**Point defects in crystals that contain germanium: maximum atomic spin moment, change in volume per atom and maximum gap near the Fermi level**

For 7 point defects in crystals that contain germanium, the table gives the maximum atomic spin moment, change in volume per atom and maximum gap near the Fermi level. The calculations used r2SCAN as implemented in VASP.

```
crystal	crystal structure	defect	max. spin moment of an atom (μB)	change in volume (%)	max. gap near the Fermi level (eV)
Si3Ge3N8	P-6	C-doped, cell of 28 atoms	0.395	1.525	1.35
ZnGeO3	R-3	Au-doped, cell of 40 atoms	0.534	2.398	0.99
Si5GeN8	Cc	C-doped, cell of 28 atoms	0.394	1.372	2.76
Si3GeO8	C2	B-doped, cell of 24 atoms	0.249	-5.817	5.03
Si4GeSnC4	I-4	Ga-doped, cell of 40 atoms	0.156	0.237	0.90
Zr3GeO8	I-42m	Sc-doped, cell of 24 atoms	0.113	-0.007	4.46
Ge3SnO8	Cmmm	N-doped, cell of 24 atoms	0.616	0.952	1.62
```

There is a tendency for the change in volume per atom to increase with the maximum atomic spin moment. The tendency does not hold for N-doped Ge3SnO8 and C-doped Si3Ge3N8. Although the maximum atomic spin moment of N-doped Ge3SnO8 is larger (0.616 μB against 0.395 μB), its change in volume per atom is smaller (0.952 % against 1.525 %). Au-doped ZnGeO3 has the largest change in volume per atom, at 2.398 %, and B-doped Si3GeO8 the smallest, at −5.817 %.